Here we have 9 crystals of space group P6_3/mmc. For each one, the density of states near the Fermi level, maximum atomic spin moment and minimum optical phonon frequency were calculated with PBEsol in the unnamed plane-wave code.

```
crystal  DOS within 0.2 eV of the Fermi level (states/eV per atom)  max. spin moment of an atom (μB)  min. optical phonon at Γ (cm⁻¹)
Co                                                            0.89                             1.659                              119
MnRuGe                                                        0.56                             2.618                              -86
VCu3                                                          0.88                             1.206                               98
TiAg3                                                         1.06                             0.665                               71
MnPtGe                                                        0.59                             3.427                               60
Ni3Pd                                                         1.92                             0.728                               98
LiTi2                                                         1.53                             0.418                               40
Mn3Si                                                         1.40                             1.300                              143
MnNiSn                                                        0.70                             3.183                               80
```

- In the table, MnPtGe has the largest maximum atomic spin moment. That value is 3.427 μB. At the other end sits LiTi2, with 0.418 μB.
- Now compare the density of states near the Fermi level with the maximum atomic spin moment. Crystals whose density of states near the Fermi level is higher mostly have a smaller maximum atomic spin moment. This is a tendency, not a strict rule.
- Not every pair follows this. For Co, the density of states near the Fermi level is 0.89 states/eV per atom, above the 0.88 states/eV per atom of VCu3. But the maximum atomic spin moment of Co is 1.659 μB, which is larger than the 1.206 μB of VCu3.
- Group the crystals. The 4 that contain manganese have a mean maximum atomic spin moment of 2.632 μB. The remaining ones have a mean of 0.935 μB.

Here is how to read a minus sign in this table. It marks an imaginary phonon frequency. An imaginary frequency means the structure is not stable in this form.